**Calculated mean nearest-neighbour distance and surface energy of films that contain oxygen**

For 9 films that contain oxygen, the table gives the mean nearest-neighbour distance and surface energy as we calculate them with SevenNet-l3i5, using SevenNet 0.13.0.

```
crystal           crystal structure    film  mean nearest-neighbour distance (Å)  surface energy (J/m²)
Sr2TiSnO6(100)               P4/mbm   8.5 Å                                2.055                  0.990
NbGaO4(010)                    P2/c  11.1 Å                                1.913                  0.945
Sr2ZrTiO6(100)                 I4/m   8.4 Å                                2.066                  0.974
La2MgMnO6(11-20)                R-3  11.0 Å                                2.017                  0.962
Al2O3(10-11)                   R-3c   7.9 Å                                1.784                  1.944
ScAl2InO6(10-10)              P-3m1   8.4 Å                                1.910                  0.977
LiSbO3(11-20)                   R-3  10.4 Å                                1.988                  1.160
MgZnO2(100)                    Cmmm   3.9 Å                                1.956                  2.566
LaInCu2O4(010)                 C2/m   5.5 Å                                1.919                  0.668
```

LaInCu2O4(010) gives the lowest surface energy we find in this table, 0.668 J/m², while MgZnO2(100) gives the highest surface energy, 2.566 J/m². No clear tendency connects surface energy and mean nearest-neighbour distance in the table.